Crystals of space group I222, lattice parameter b and lattice parameter a

Calculated values, r2SCAN in GPAW: lattice parameter b and lattice parameter a for 7 crystals of space group I222, one row per crystal.

| crystal | b (Å) | a (Å) |
|---|---|---|
| GaInTe2 | 8.34 | 6.970 |
| InTlS2 | 7.83 | 6.755 |
| GaInSe2 | 7.92 | 6.548 |
| AlGaIn2Se4 | 7.96 | 6.494 |
| HfTa4NbSi12 | 8.33 | 4.818 |
| GaTlS2 | 7.59 | 6.512 |
| GaInS2 | 7.66 | 6.319 |

The lattice parameter a of GaInTe2, 6.970 Å, is the largest lattice parameter a here, while that of HfTa4NbSi12, 4.818 Å, is the smallest lattice parameter a. Sorting by the lattice parameter b does not bring the lattice parameter a into any recognisable order.

I followed one element down its group: GaInS2 6.319 Å, GaInSe2 6.548 Å, GaInTe2 6.970 Å. The lattice parameter a rises at every step. The lattice parameter b hardly separates GaInTe2 from HfTa4NbSi12 (8.34 Å against 8.33 Å), while the lattice parameter a does: 6.970 Å against 4.818 Å.